Calculations with RPBE in SIESTA give the effective electron mass and band gap shown here. The set holds 6 crystals that contain yttrium. Before these calculations, the crystal structures had been relaxed with another method, PBEsol. The mean atomic mass is not a calculated result. It follows from the formula. A known pattern: band gaps from RPBE are usually smaller than in measurements.

```
crystal      structure  electron mass (mₑ)  band gap (eV)  mean atomic mass (u)
Y2O3             P-3m1                 0.8            4.3                    45
LaYAl2O6         I-42m                 0.6            3.8                    38
YAl2GaO6            Cm                 0.4            3.3                    31
Y3Sc2In3O12         R3                 0.4            3.2                    45
YSc2InN4         I-4m2                 0.3            0.8                    44
Y3Sc2InN6           Cm                 0.3            0.7                    46
```

Effective electron mass and band gap tend to move together. Where the effective electron mass is larger, the band gap is mostly larger.